The table below lists the bulk modulus, mean nearest-neighbour distance and elastic constant C11 of 12 crystals of space group P-4m2. All values were calculated with PBEsol in VASP 6.6.1.

| crystal | bulk modulus (GPa) | mean nearest-neighbour distance (Å) | C11 (GPa) |
|---|---|---|---|
| CsKZnSe2 | 28 | 2.91 | 30.89 |
| Mg2ZnCdTe4 | 41 | 2.74 | 64.36 |
| In2BiP | 47 | 2.67 | 75.79 |
| Mg2SeS | 53 | 2.49 | 81.25 |
| CdHgS2 | 61 | 2.53 | 89.66 |
| CuInS2 | 75 | 2.34 | 124.22 |
| Ga2AsP | 77 | 2.39 | 150.10 |
| Al2Ga3InP6 | 82 | 2.38 | 152.66 |
| Si3Ge | 88 | 2.37 | 174.94 |
| MgCdO2 | 112 | 2.04 | 166.47 |
| AlGa3As2N2 | 113 | 2.14 | 215.01 |
| Co2NF | 163 | 1.84 | 251.21 |

The bulk modulus ranges from 28 GPa for CsKZnSe2 to 163 GPa for Co2NF. In general, the bulk modulus tends to be higher where the elastic constant C11 is higher. Si3Ge and MgCdO2 do not follow the tendency. The elastic constant C11 is 174.94 GPa for Si3Ge and 166.47 GPa for MgCdO2, so higher for Si3Ge, while the bulk modulus of Si3Ge (88 GPa) is lower than that of MgCdO2 (112 GPa).